**Table of surface energy and mean nearest-neighbour distance for films that contain sulfur**

The table lists surface energy and mean nearest-neighbour distance for 13 films that contain sulfur, all calculated with PET-OMat-S+D3(BJ) in UPET 0.3.1.

| crystal | crystal structure | film | surface energy (J/m²) | mean nearest-neighbour distance (Å) |
|---|---|---|---|---|
| ZnBeTeS(11-20) | R3m | 7.8 Å | 0.154 | 2.24 |
| Be2CdHgS4(11-20) | P3m1 | 7.5 Å | 0.269 | 2.21 |
| Mg2Zn4Te3S3(010) | Cm | 12.4 Å | 0.306 | 2.40 |
| Mg2Zn3SnSe3S3(10-10) | P31m | 12.1 Å | 0.434 | 2.42 |
| Na3PS4(001) | I-43m | 17.3 Å | 0.485 | 2.34 |
| SnS2(001) | Fd-3m | 7.9 Å | 0.520 | 2.52 |
| In3BiS6(010) | P2_1/m | 7.7 Å | 0.573 | 2.50 |
| CaZrS3(010) | Pnma | 3.7 Å | 0.608 | 2.46 |
| CuInS2(110) | I-42d | 7.8 Å | 0.671 | 2.30 |
| Zn2SO(010) | Cm | 15.6 Å | 0.711 | 2.05 |
| LiScS2(11-20) | R-3m | 7.4 Å | 1.139 | 2.44 |
| Mg3Se2S(10-10) | P-3m1 | 9.8 Å | 1.358 | 2.50 |
| RuS2(100) | Pnnm | 11.3 Å | 1.988 | 2.22 |

Range of surface energy: from 0.154 J/m² for ZnBeTeS(11-20) up to 1.988 J/m² for RuS2(100). Knowing the surface energy of a crystal here says little about its mean nearest-neighbour distance.